**Density of states near the Fermi level and Fermi velocity of crystals that contain aluminium**

For 11 crystals that contain aluminium the table gives density of states near the Fermi level and Fermi velocity. The numbers were calculated with vdW-DF-cx, run in VASP 6.6.1. The formula alone gives the mean atomic mass. It does not depend on the calculations.

\begin{tabular}{lrrrr}
\hline
crystal & structure & mean atomic mass (u) & DOS within 0.2 eV of the Fermi level (states/eV per atom) & mean Fermi velocity (×10⁵ m/s) \\
\hline
MnAl & CsCl type & 41.0 & 1.03 & 2.64 \\
AlGaNi2 & P4/mmm & 53.5 & 0.42 & 7.01 \\
AlGaCo2 & P4/mmm & 53.6 & 0.60 & 2.42 \\
MnAl2 & fluorite & 36.3 & 0.82 & 4.26 \\
Al2Cu & antifluorite & 39.2 & 0.28 & 11.45 \\
AlGaNi2 & Heusler & 53.5 & 0.42 & 7.30 \\
AlRu & CsCl type & 64.0 & 0.78 & 5.64 \\
Al2Pt & antifluorite & 83.0 & 0.40 & 9.88 \\
Al2PN & P-3m1 & 24.7 & 0.30 & 9.81 \\
AlNi & CsCl type & 42.8 & 0.41 & 7.10 \\
Lu2MgAl & Heusler & 100.3 & 0.55 & 4.33 \\
\hline
\end{tabular}

Crystals with a higher density of states near the Fermi level tend to have a lower Fermi velocity, though not in every case. Compare MnAl2 and AlGaCo2. The density of states near the Fermi level of MnAl2 is higher (0.82 states/eV per atom against 0.60 states/eV per atom), but its Fermi velocity is higher (4.26 ×10⁵ m/s against 2.42 ×10⁵ m/s).